Below are band gap and effective electron mass of 12 crystals that contain yttrium. None of the values is measured. They were computed in SIESTA 5.4.2 with PBE. Structure relaxation used a different method: PBEsol. The mean atomic mass is not a calculated result. It follows from the formula.

```
crystal    structure  band gap (eV)  electron mass (mₑ)  mean atomic mass (u)
YAl6GaN8        C2/m          2.733               0.512                  27.0
YScAl2O6         R32          4.086               3.024                  28.4
Y2ScAlO6        I4/m          3.410               0.812                  34.6
Y2AlGaN4          Cm          1.392               0.204                  41.3
LaYSc2O6       P-3m1          3.277               0.948                  41.4
Y2Al2InN5        R3m          0.664               0.369                  41.7
Y2HfSiO7          Cm          4.815               0.485                  45.1
LaYGa2O6      P4/mmm          3.073               0.535                  46.3
YSc2In3N6         Cm          1.117               0.147                  50.6
Lu2YAlO6        I4/m          2.997               0.369                  56.2
Ba2YTaO6      P4/mmm          2.489               0.609                  64.1
Y2AlGaAs4         Cm          0.503               0.095                  71.8
```

For band gap, Y2HfSiO7 leads with 4.815 eV. Y2AlGaAs4 comes last with 0.503 eV. Sorting by band gap roughly sorts by effective electron mass too. The crystals with a larger band gap mostly show a larger effective electron mass. Not every pair fits. For Y2HfSiO7, the band gap is 4.815 eV, larger than the 3.277 eV of LaYSc2O6. Its effective electron mass of 0.485 mₑ is smaller than the 0.948 mₑ of LaYSc2O6. A mean band gap of 3.450 eV holds for the 7 crystals that contain oxygen. The remaining ones average 1.282 eV.